For 6 crystals of four elements we calculated the band gap and Poisson's ratio with PBEsol in VASP, and the table collects the results.

| crystal | structure | band gap (eV) | Poisson's ratio |
|---|---|---|---|
| LiMgAuSn | F-43m | 0.0 | 0.3727 |
| LiNbAg2S4 | P-42m | 1.5 | 0.2823 |
| Al6Sb3As2P | P3m1 | 0.4 | 0.2772 |
| ZnHgTeS | P3m1 | 0.0 | 0.3709 |
| K2NaScF6 | Fm-3m | 6.9 | 0.2611 |
| Cd2HgSeS2 | Imm2 | 0.2 | 0.3717 |

If you sort by Poisson's ratio, the band gap tends to drop as you go along. It is a tendency, not a strict rule. One pair that breaks the pattern is LiNbAg2S4 and Al6Sb3As2P. The Poisson's ratio of LiNbAg2S4 is 0.2823 and that of Al6Sb3As2P is 0.2772, yet the band gap of LiNbAg2S4, 1.5 eV, is larger than the 0.4 eV of Al6Sb3As2P.

It is worth remembering that some of these crystals exist only on paper, and calculations of this kind do not show which of them can be made.